The following table summarises density of states near the Fermi level and work function for 11 films with (100) faces. The values were computed in VASP 6.6.1 at the optB86b-vdW level. The geometries were taken from an earlier relaxation with PBE.

```
crystal	crystal structure	film	DOS within 0.2 eV of the Fermi level (states/eV per atom)	work function (eV)
TiPd(100)	Pmma	11.5 Å	1.5	4.3
TiMo(100)	Cmmm	7.9 Å	1.3	3.8
SrPd2As2(100)	P4/nmm	4.5 Å	0.7	4.1
V3B2(100)	P4/mbm	11.5 Å	0.6	4.3
Nb2CN(100)	Imm2	9.0 Å	0.6	4.2
WMoSi2Ge2(100)	–	8 Å, Ge at the surface	0.6	4.6
TiTaSi2Ge2(100)	C2	8.6 Å	0.6	4.5
WMoSi4(100)	–	8 Å, Si at the surface	0.5	4.6
V2SeO3(100)	–	9 Å, Se at the surface	0.5	5.3
V2SO3(100)	–	9 Å, S at the surface	0.4	6.0
W2MoSi6(100)	C2/m	17.8 Å	0.3	4.9
```

- The density of states near the Fermi level is highest for TiPd(100), with 1.5 states/eV per atom, and lowest for W2MoSi6(100), with 0.3 states/eV per atom.
- Crystals with a higher density of states near the Fermi level tend to have a smaller work function, though not without exceptions.
- One departure from this is found for TiPd(100) compared with SrPd2As2(100). The density of states near the Fermi level is higher for TiPd(100) (1.5 states/eV per atom against 0.7 states/eV per atom), but the work function is larger (4.3 eV against 4.1 eV).
- If the table is divided, the 3 crystals that contain titanium give a mean density of states near the Fermi level of 1.1 states/eV per atom, and the others give 0.5 states/eV per atom.